Table of minimum direct gap, effective hole mass and elastic constant C11 for crystals that contain aluminium

For 8 crystals that contain aluminium, the minimum direct gap, effective hole mass and elastic constant C11 were calculated with PBE, using CP2K 2026.2, and are collected in the table.

| crystal | minimum direct gap (eV) | hole mass (mₑ) | C11 (GPa) |
|---|---|---|---|
| Al2InSb3 (P3m1) | 0.431 | 0.1 | 83 |
| Al2InAs3 (P3m1) | 0.602 | 0.1 | 111 |
| AlGa2AsP2 (I-4m2) | 1.216 | 0.2 | 145 |
| Al2InSbP2 (P3m1) | 0.379 | 0.2 | 112 |
| AlBSbAs (R3m) | 1.182 | 0.2 | 154 |
| AlB2AsP2 (I-4m2) | 0.739 | 0.3 | 244 |
| Al2InP3 (P3m1) | 1.703 | 0.3 | 136 |
| AlInO3 (R3c) | 2.171 | 2.7 | 351 |

At the top of the range in elastic constant C11 stands AlInO3 with 351 GPa. At the bottom stands Al2InSb3 with 83 GPa. In general, the effective hole mass is larger where the elastic constant C11 is higher. Not all crystals follow this pattern. For AlBSbAs, the elastic constant C11 is 154 GPa and thus higher than the 136 GPa of Al2InP3, while the effective hole mass of AlBSbAs (0.2 mₑ) is smaller than that of Al2InP3 (0.3 mₑ). The elastic constant C11 decreases steadily down the group in the series Al2InP3 136 GPa, Al2InAs3 111 GPa, Al2InSb3 83 GPa, in which only one element is varied. A mean elastic constant C11 of 116 GPa is found for the 3 crystals that contain antimony. For the others, the mean is 197 GPa. Some of these crystals exist only on paper, and whether all of them can be made is not shown by calculations of this kind.